The following table holds the transverse speed of sound, elastic constant C44, bulk modulus and longitudinal speed of sound of 14 crystals of the Cu3Au type that contain gold. Each value was obtained from a PBEsol calculation in VASP.

```
crystal	transverse speed of sound (km/s)	C44 (GPa)	bulk modulus (GPa)	longitudinal speed of sound (km/s)
AuRh3	2.589	126.9	257.2	5.15
Ni3Au	2.492	110.6	209.1	4.96
Cu3Au	2.111	79.9	169.1	4.41
AuPd3	1.929	82.9	197.8	4.35
AuPt3	1.741	82.4	257.9	4.04
Ag3Au	1.659	53.1	132.7	3.73
LiAu3	1.502	47.0	130.5	3.36
MgAu3	1.394	38.9	135.1	3.40
AgAu3	1.328	43.8	160.8	3.42
AlAu3	1.291	34.0	161.1	3.55
MnAu3	1.271	35.1	155.2	3.42
CdAu3	1.188	33.2	146.9	3.27
ZnAu3	1.147	31.1	159.2	3.35
Au3Pb	0.573	4.6	110.7	2.64
```

- At 257.9 GPa, the bulk modulus of AuPt3 is the highest in the table. At the other end stands Au3Pb, with 110.7 GPa.
- Where the longitudinal speed of sound is higher, the bulk modulus is usually higher too.
- Compare Ag3Au with ZnAu3. The longitudinal speed of sound is 3.73 km/s for Ag3Au and 3.35 km/s for ZnAu3. The bulk modulus, however, is 132.7 GPa for Ag3Au and 159.2 GPa for ZnAu3, so it is lower for Ag3Au.
- The tendency also fails for Ni3Au and AuPt3. The longitudinal speed of sound is higher for Ni3Au (4.96 km/s) than for AuPt3 (4.04 km/s). The bulk modulus, by contrast, is lower for Ni3Au (209.1 GPa) than for AuPt3 (257.9 GPa).